**Results for crystals of the Cu3Au type: lattice parameters a**

We calculate the lattice parameters a of 9 crystals of the Cu3Au type with r2SCAN, using VASP, and collect the results in the table below. The formula fixes the mean atomic mass, so this column is not a calculated result.

| crystal | a (Å) | mean atomic mass (u) |
|---|---|---|
| Ca3Pb | 5.0528 | 82 |
| LaPb3 | 4.9642 | 190 |
| Si3Sb | 4.2092 | 52 |
| Zr3O | 4.1800 | 72 |
| Ta3Ga | 4.1066 | 153 |
| KRh3 | 4.0569 | 87 |
| Ti3Se | 3.9787 | 56 |
| TiPt3 | 3.9255 | 158 |
| Pd3B | 3.7224 | 83 |

The mean atomic mass does not follow the lattice parameter a in any clear way across these crystals. Among the crystals, Ca3Pb reaches the largest lattice parameter a with 5.0528 Å, while Pd3B shows the smallest lattice parameter a with 3.7224 Å. Ti3Se and TiPt3 have nearly the same lattice parameter a (3.9787 Å and 3.9255 Å), but clearly different values of the mean atomic mass (56 u and 158 u).